### Table of density of states near the Fermi level, maximum atomic spin moment, surface energy and work function for films with (001) faces

The table lists the density of states near the Fermi level, maximum atomic spin moment, surface energy and work function of 12 films with (001) faces, calculated with PBE in VASP 6.6.1.

```
crystal       crystal structure    film  DOS within 0.2 eV of the Fermi level (states/eV per atom)  max. spin moment of an atom (μB)  surface energy (J/m²)  work function (eV)
Sr2VO4(001)              I4/mmm  12.8 Å                                                       0.37                              0.73                    0.6                 1.9
Sr2CrO4(001)             I4/mmm  19.1 Å                                                       0.42                              1.84                    0.6                 2.7
MnO(001)              rock salt   6.7 Å                                                       0.32                              4.40                    0.5                 3.1
Fe2NiO3(001)             I4/mmm  13.0 Å                                                       0.74                              3.67                    0.2                 4.0
MnSi(001)                 P2_13   9.0 Å                                                       0.56                              2.81                    2.0                 4.3
CoCu2(001)               I4/mmm  16.9 Å                                                       0.87                              1.68                    1.5                 4.5
Fe2Ru(001)                 Fmmm   6.2 Å                                                       1.42                              2.80                    2.5                 4.7
Fe2Ni(001)               I4/mmm   5.6 Å                                                       1.04                              2.81                    2.5                 4.7
Cr3Se4(001)                C2/m  11.4 Å                                                       0.40                              3.42                    1.0                 4.8
Ni(001)                     fcc  19.3 Å                                                       1.73                              0.72                    2.2                 4.9
MnP(001)                   Pnma  11.7 Å                                                       0.57                              2.28                    2.0                 4.9
CrP(001)                   Pnma   5.9 Å                                                       0.95                              1.72                    2.1                 5.0
```

Of the crystals listed, Ni(001) has the highest density of states near the Fermi level, at 1.73 states/eV per atom, and MnO(001) the lowest density of states near the Fermi level, at 0.32 states/eV per atom. Where the surface energy is higher, the density of states near the Fermi level is mostly higher too. A counterexample is Cr3Se4(001), whose surface energy of 1.0 J/m² is higher than the 0.2 J/m² of Fe2NiO3(001), while its density of states near the Fermi level, 0.40 states/eV per atom, is lower than the 0.74 states/eV per atom found for Fe2NiO3(001). For the 3 crystals that contain nickel, the density of states near the Fermi level averages 1.17 states/eV per atom. The remaining crystals average 0.65 states/eV per atom.